# Table of ionisation energy, electron affinity and band gap for films with (110) faces

For 9 films with (110) faces, the ionisation energy, electron affinity and band gap were calculated with PBEsol, using GPAW 26.7.0, and are collected in the following table.

| crystal | crystal structure | film | ionisation energy (eV) | electron affinity (eV) | band gap (eV) |
|---|---|---|---|---|---|
| KCl(110) | – | 9 Å, K at the surface | 5.856 | 1.4 | 4.46 |
| Li2S(110) | antifluorite | 8.1 Å | 5.349 | 1.8 | 3.53 |
| Si3Ge(110) | Pmma | 4.1 Å, H-capped | 5.701 | 3.1 | 2.56 |
| RbInS2(110) | I-42d | 7.8 Å | 4.834 | 2.8 | 2.05 |
| SiC(110) | zinc blende | 10.8 Å, H-capped | 5.071 | 3.4 | 1.68 |
| CaH2(110) | fluorite | 5.7 Å | 3.115 | 1.8 | 1.28 |
| Pb3SeS2(110) | I4/mmm | 12.0 Å | 4.385 | 3.4 | 0.97 |
| GaCuTe2(110) | – | 8 Å, Te at the surface | 4.760 | 3.9 | 0.84 |
| TiSnSe4(110) | Imma | 5.2 Å | 5.590 | 5.2 | 0.43 |

The electron affinity and the band gap broadly run in opposite directions: the crystals with a larger electron affinity mostly have a smaller band gap. Against this tendency, Si3Ge(110) has a larger electron affinity than CaH2(110) (3.1 eV against 1.8 eV) and still a larger band gap (2.56 eV against 1.28 eV). The electron affinity ranges from 1.4 eV for KCl(110) to 5.2 eV for TiSnSe4(110).